### Table of density, minimum optical phonon frequency, estimated Vickers hardness and transverse speed of sound, crystals that contain antimony

Below are density, minimum optical phonon frequency, estimated Vickers hardness and transverse speed of sound of 6 crystals that contain antimony. The values come from PET-OMAD-S calculations run in UPET 0.3.1.

```
crystal	structure	density (g/cm³)	min. optical phonon at Γ (cm⁻¹)	estimated Vickers hardness (GPa)	transverse speed of sound (km/s)
Ga2In2SbP3	Amm2	4.903	40.28	4	2.46
Al2GaInSb4	Pm	4.978	37.57	4	2.31
In4SbAs2P	Cm	5.458	36.98	4	2.08
In6SbAs3P2	Cm	5.386	35.93	4	2.15
Ga2In4Sb3As3	Cm	5.613	35.39	4	2.04
Al8In2Sb5P5	Cm	3.978	35.31	4	2.72
```

Ordering by density and ordering by transverse speed of sound give opposite sequences.